**The elastic constant C33, longitudinal speed of sound and mean nearest-neighbour distance of crystals that contain bismuth**

We calculate the elastic constant C33, longitudinal speed of sound and mean nearest-neighbour distance of 6 crystals that contain bismuth with PBEsol, using GPAW, and collect the values in the table below.

```
crystal   structure  C33 (GPa)  longitudinal speed of sound (km/s)  mean nearest-neighbour distance (Å)
CsBi         P4/mmm       63.8                               2.633                                3.527
KCdBi        P4/nmm       31.2                               2.436                                3.205
BaLiBi     P6_3/mmc       39.8                               3.167                                3.139
Na6BiSb       P-6m2       46.1                               3.288                                3.120
BaMg2Bi2      P-3m1       60.6                               3.306                                3.072
Li6BiAs      P4/mmm       50.6                               4.172                                2.742
```

Crystals with a higher longitudinal speed of sound tend to have a smaller mean nearest-neighbour distance, though the relation is not strict. Compared with KCdBi, CsBi has a higher longitudinal speed of sound, 2.633 km/s against 2.436 km/s, but a mean nearest-neighbour distance that is larger, 3.527 Å against 3.205 Å. The mean nearest-neighbour distance is largest for CsBi, at 3.527 Å, and smallest for Li6BiAs, at 2.742 Å.